The mean nearest-neighbour distance and density of crystals of space group Cmcm that contain oxygen from calculation

We calculated the mean nearest-neighbour distance and density of 11 crystals of space group Cmcm that contain oxygen with MACE-MPA-0 in MACE 0.3.16. The table collects the results. The mean atomic mass is not computed but derived from the chemical formula.

```
crystal   mean nearest-neighbour distance (Å)  density (g/cm³)  mean atomic mass (u)
SrBiIO2                                  2.58             6.25                    91
CsCuO                                    2.25             4.45                    71
SnSbClO2                                 2.41             5.53                    62
CaHf2O5                                  2.07             6.68                    60
BaNiO2                                   2.13             5.69                    57
MgTeO4                                   1.88             4.34                    36
Cr4O5                                    2.05             5.01                    32
MgSeO4                                   1.73             3.61                    28
CaVO3                                    1.92             2.63                    28
MnSO4                                    1.60             3.23                    25
MgSO4                                    1.57             2.90                    20
```

SrBiIO2 has the largest mean nearest-neighbour distance in the table (2.58 Å), and MgSO4 has the smallest mean nearest-neighbour distance (1.57 Å). The crystals with a larger mean nearest-neighbour distance mostly also have a higher mean atomic mass.

SnSbClO2 runs against this tendency: its mean nearest-neighbour distance is larger than that of CsCuO (2.41 Å vs. 2.25 Å), but its mean atomic mass is lower (62 u vs. 71 u). For MgSO4 1.57 Å, MgSeO4 1.73 Å, MgTeO4 1.88 Å, where only one element changes down a group, each step increases the mean nearest-neighbour distance.